For 6 crystals that contain gallium, the table gives the band gaps as calculated with AK13 in VASP. Structural relaxation had been carried out separately, with PBEsol. The mean atomic mass is not a result of the calculations but follows from the formula.

```
crystal,mean atomic mass (u),band gap (eV)
GaCd2AgTe4 (I-42m),114.10,1.4
Al2GaInN4 (P3m1),36.82,1.9
Ca2GaAgTe4 (I-42m),96.02,2.2
LiGaO2 (R-3m),27.17,5.3
Li3AlGa2O6 (C2/m),23.60,5.8
Li3Al2GaO6 (C2/m),20.04,6.6
```

- Of the crystals listed, Li3Al2GaO6 has the largest band gap, at 6.6 eV, and GaCd2AgTe4 the smallest band gap, at 1.4 eV.
- Where the band gap is larger, the mean atomic mass is mostly lower.
- The tendency does not hold for Ca2GaAgTe4 and Al2GaInN4: the band gap of Ca2GaAgTe4 is larger (2.2 eV against 1.9 eV), but its mean atomic mass, 96.02 u, is higher than that of Al2GaInN4, 36.82 u.
- The 3 crystals that contain oxygen have a mean band gap of 5.9 eV, the others one of 1.8 eV.